## Computed values for point defects in crystals that contain indium: defect formation energy, maximum gap near the Fermi level and outward shift of the neighbours

Calculated with r2SCAN+D4 in the unnamed plane-wave code, the defect formation energy, maximum gap near the Fermi level and outward shift of the neighbours of 8 point defects in crystals that contain indium are set out below.

| crystal | crystal structure | defect | defect formation energy (eV) | max. gap near the Fermi level (eV) | mean outward shift of neighbours (Å) |
|---|---|---|---|---|---|
| In4Te2SeS | P3m1 | Te vacancy (site 1 of 2), cell of 31 atoms | 2.109 | 0.5 | -0.332 |
| In4AsPO10 | P1 | O vacancy (site 5 of 10), cell of 31 atoms | 2.807 | 2.3 | -0.252 |
| GaInP2 | P3m1 | P-on-In antisite, cell of 36 atoms | 2.126 | 0.4 | -0.099 |
| Ga5InN6 | P3m1 | N vacancy (site 5 of 6), cell of 47 atoms | 3.951 | 1.4 | -0.036 |
| MgIn2O4 | spinel | O vacancy, cell of 27 atoms | 4.921 | 1.4 | 0.004 |
| AgInTe2 | P-4m2 | Te vacancy, cell of 31 atoms | 2.212 | 0.4 | 0.019 |
| GaInN2 | R3m | N vacancy (next to 3 Ga and 1 In), cell of 27 atoms | 2.974 | 1.7 | 0.047 |
| InGaZnO4 | Imma | In-on-Ga antisite, cell of 28 atoms | 0.901 | 2.4 | 0.128 |

No clear pattern links the maximum gap near the Fermi level to the defect formation energy in these data. At 4.921 eV, the defect formation energy of the O vacancy in MgIn2O4 is the highest in the table. The defect formation energy of the In-on-Ga antisite in InGaZnO4, at 0.901 eV, is the lowest. The defects are neutral, and their energies are for atoms exchanged with the pure elements.